**Table of effective hole mass and density for crystals that contain oxygen**

This table collects the effective hole mass and density of 7 crystals that contain oxygen. The values come from LDA calculations carried out in VASP.

```
crystal      structure  hole mass (mₑ)  density (g/cm³)
GaNO4           P3_121            2.52            4.256
Li2SiO3         Cmc2_1            2.33            2.646
LaMgAlO4          I4mm            2.21            5.249
HfSi2GeN4O2         P1            2.15            4.798
ZrHf3O8           C2/m            1.88            8.565
Mg2GeSnO6           R3            1.86            5.455
TaSn2BiO6          R-3            0.56            8.567
```

No crystal in the table exceeds the density of TaSn2BiO6, which is 8.567 g/cm³. None falls below that of Li2SiO3, which is 2.646 g/cm³. A larger effective hole mass generally goes with a lower density.

The trend does not hold for GaNO4 against Li2SiO3. Although GaNO4 has a larger effective hole mass, 2.52 mₑ compared with 2.33 mₑ, its density of 4.256 g/cm³ is higher than the 2.646 g/cm³ of Li2SiO3. ZrHf3O8 and Mg2GeSnO6 have nearly the same effective hole mass, 1.88 mₑ and 1.86 mₑ, but clearly different densities, 8.565 g/cm³ and 5.455 g/cm³. Measured volumes are usually slightly larger than those from LDA, so the calculated densities are slightly too high.